## Table of defect formation energy and density of states near the Fermi level for point defects in crystals that contain gallium

For 7 point defects in crystals that contain gallium, the defect formation energy and density of states near the Fermi level were calculated with PBEsol using GPAW. The results are collected in the following table.

| crystal | crystal structure | defect | defect formation energy (eV) | DOS within 0.4 eV of the Fermi level (states/eV per atom) |
|---|---|---|---|---|
| Hf3Ti2Ga3 | P6_3/mcm | Ti vacancy, cell of 31 atoms | 3.035 | 0.9 |
| AlGaMo6 | Pm-3 | Ga vacancy, cell of 31 atoms | 3.751 | 0.5 |
| GaMoAs | Fmm2 | Mo-on-As antisite, +0.8% biaxial strain in the (110) plane, cell of 27 atoms | 2.477 | 0.4 |
| LuGa3 | Cu3Au type | Ga-on-Lu antisite, cell of 32 atoms | 0.737 | 0.3 |
| Li2GaRh | F-43m | Ga vacancy, cell of 31 atoms | 2.803 | 0.3 |
| Li3Ga2 | R-3m | Ga vacancy, cell of 34 atoms | 1.373 | 0.2 |
| Li3GaIn | R3m | Li-on-In antisite, cell of 35 atoms | 0.653 | 0.2 |

- Among the entries, the Ga vacancy in AlGaMo6 has the highest defect formation energy, at 3.751 eV, and the Li-on-In antisite in Li3GaIn has the lowest defect formation energy, at 0.653 eV.
- As a rule, though not without exceptions, a higher defect formation energy is accompanied by a higher density of states near the Fermi level.
- A counterexample is provided by the Ga vacancy in AlGaMo6 and the Ti vacancy in Hf3Ti2Ga3. The former has the higher defect formation energy, 3.751 eV as opposed to 3.035 eV, but the lower density of states near the Fermi level, 0.5 states/eV per atom as opposed to 0.9 states/eV per atom.

Each defect is taken as neutral. The energies assume that atoms are exchanged with the pure elements.